Below are maximum shift of a host atom and outward shift of the neighbours for 9 point defects in crystals that contain barium. Every value comes from PBEsol calculations done in VASP 6.6.1.

| crystal | crystal structure | defect | max. shift of a host atom (Å) | mean outward shift of neighbours (Å) |
|---|---|---|---|---|
| BaIn2SiGe | I4mm | Ba-on-In antisite, cell of 25 atoms | 0.22 | 0.130 |
| Ba2ZnWO6 | Fm-3m | Zn-on-W antisite, cell of 40 atoms | 0.13 | 0.127 |
| Ba5SrO6 | C2/m | O vacancy (next to 4 Ba and 2 Sr), cell of 23 atoms | 0.14 | 0.102 |
| BaSr4O5 | Immm | O vacancy (site 3 of 3), cell of 29 atoms | 0.10 | 0.086 |
| Ba2TiTaO6 | P4/mmm | Ba vacancy, cell of 29 atoms | 0.16 | 0.036 |
| BaMoO3 | cubic perovskite | O vacancy, cell of 39 atoms | 0.03 | 0.024 |
| BaMg2 | P6_3/mmc | Mg vacancy (12-fold site), cell of 35 atoms | 0.10 | 0.013 |
| BaPbO3 | Imma | O vacancy (4-fold site), cell of 29 atoms | 0.49 | 0.004 |
| BaSrAl2As2 | Pm | Sr vacancy, cell of 23 atoms | 0.20 | -0.013 |

Of all entries, the Ba-on-In antisite in BaIn2SiGe comes out with the largest outward shift of the neighbours (0.130 Å) and the Sr vacancy in BaSrAl2As2 with the smallest outward shift of the neighbours (-0.013 Å). Across these crystals, outward shift of the neighbours and maximum shift of a host atom do not follow each other in any evident way.